# Iron-doped crystals: distance to the site's neighbours and change in volume per atom

The table below lists the distance to the site's neighbours and change in volume per atom of 7 iron-doped crystals. All values were calculated with EAM in LAMMPS 22 Jul 2025.

\begin{tabular}{lrrrr}
\hline
crystal & crystal structure & defect & mean distance to neighbours (Å) & change in volume (\%) \\
\hline
MgAuPd6 & P4/mmm & Fe-doped, cell of 32 atoms & 2.7345 & -0.63 \\
W & bcc & Fe-doped, cell of 32 atoms & 2.6994 & -0.65 \\
Mo & bcc & Fe-doped, cell of 32 atoms & 2.6907 & -0.67 \\
Al & fcc & Fe-doped, cell of 36 atoms & 2.8121 & -0.85 \\
AlPt3 & Cu3Au type & Fe-doped, cell of 32 atoms & 2.7206 & -0.97 \\
Ag & fcc & Fe-doped, cell of 27 atoms & 2.8494 & -1.02 \\
Ti & hcp & Fe-doped, cell of 36 atoms & 2.8756 & -1.25 \\
\hline
\end{tabular}

Fe-doped MgAuPd6 has the largest change in volume per atom in the table (-0.63 %), while the smallest change in volume per atom belongs to Fe-doped Ti (-1.25 %). When the crystals are compared, those with a larger distance to the site's neighbours usually show a smaller change in volume per atom, though there may be exceptions. Fe-doped MgAuPd6 and Fe-doped Mo go against this tendency. Fe-doped MgAuPd6 has the larger distance to the site's neighbours of the two (2.7345 Å against 2.6907 Å), but its change in volume per atom (-0.63 %) is larger than that of Fe-doped Mo (-0.67 %).